# The volume per atom and maximum atomic spin moment of crystals of space group Cmmm that contain oxygen from calculation

The calculations used PBE+U as implemented in VASP. They were carried out for 8 crystals of space group Cmmm that contain oxygen. The table gives the resulting volume per atom and maximum atomic spin moment.

```
crystal      volume per atom (Å³)  max. spin moment of an atom (μB)
Ba5V4MoO15                  13.14                               1.5
V2PbO4                      15.66                               1.9
Ba5Ti4CrO15                 12.98                               2.6
Ti3VO6                      11.25                               2.7
La4CrAgO8                   15.02                               2.9
Ba2Y2Mn4O11                 12.75                               3.9
LiLu4FeO8                   11.23                               4.2
Sr4MnWO8                    15.05                               4.6
```

- In this table, the maximum atomic spin moment does not follow the volume per atom in any clear way.
- No crystal in the table exceeds the maximum atomic spin moment of Sr4MnWO8, which is 4.6 μB. None falls below that of Ba5V4MoO15, which is 1.5 μB.
- Ti3VO6 and LiLu4FeO8 are close in volume per atom, with 11.25 Å³ and 11.23 Å³. They are far apart in maximum atomic spin moment, with 2.7 μB and 4.2 μB.
- The 3 crystals that contain vanadium have a mean maximum atomic spin moment of 2.0 μB. The others have a mean of 3.6 μB.